We calculated the effective electron mass and effective hole mass of 7 crystals of space group Cm that contain sulfur with GLLB-SC, using GPAW, and the results are given below. Structural relaxation had been done separately, with PBEsol.

| crystal | electron mass (mₑ) | hole mass (mₑ) |
|---|---|---|
| Cd5HgTe5S | 0.08 | 0.20 |
| Mg5HgTe2Se3S | 0.23 | 0.60 |
| Zn5HgTe5S | 0.12 | 0.24 |
| ZnCd6S7 | 0.17 | 0.39 |
| ZnCd3SeS3 | 0.16 | 0.42 |
| ZnCd3Se3S | 0.12 | 0.33 |
| Zn2Cd2SeS3 | 0.17 | 0.44 |

For effective hole mass, the extremes were Mg5HgTe2Se3S at 0.60 mₑ and Cd5HgTe5S at 0.20 mₑ. Crystals with a larger effective electron mass mostly had a larger effective hole mass as well.

One exception was ZnCd6S7: its effective electron mass was larger than that of ZnCd3SeS3 (0.17 mₑ against 0.16 mₑ), yet its effective hole mass was smaller (0.39 mₑ against 0.42 mₑ). The mean effective hole mass was 0.45 mₑ for the 4 crystals that contain selenium, against 0.28 mₑ for the rest.